**A table of elastic constant C13, minimum optical phonon frequency and mean nearest-neighbour distance for crystals of space group P6/mmm**

Each row is one of 9 crystals of space group P6/mmm, and the columns give its elastic constant C13, minimum optical phonon frequency and mean nearest-neighbour distance as calculated with MACE-MPA-0 using MACE.

```
crystal     C13 (GPa)  min. optical phonon at Γ (cm⁻¹)  mean nearest-neighbour distance (Å)
Cs2Mg3SeN2      -0.41                           -174.5                                2.571
NbIr6Ge6       160.10                            -92.8                                2.558
GaRh3Ge2        98.64                            -85.4                                2.550
TlSb2           24.57                             22.7                                3.252
BaGe5           22.10                             46.0                                2.796
CaZrNi6Si4      88.32                             69.4                                2.437
ThNi2           86.11                             75.1                                2.593
TaCu2          130.52                             86.7                                2.525
ThCu2           78.58                            110.0                                2.725
```

There is no clear tendency between elastic constant C13 and minimum optical phonon frequency among these crystals. ThCu2 has the highest minimum optical phonon frequency, 110.0 cm⁻¹, and Cs2Mg3SeN2 the lowest, -174.5 cm⁻¹. Negative entries here are imaginary frequencies written as negative numbers. Each one shows that the structure is not stable in this form.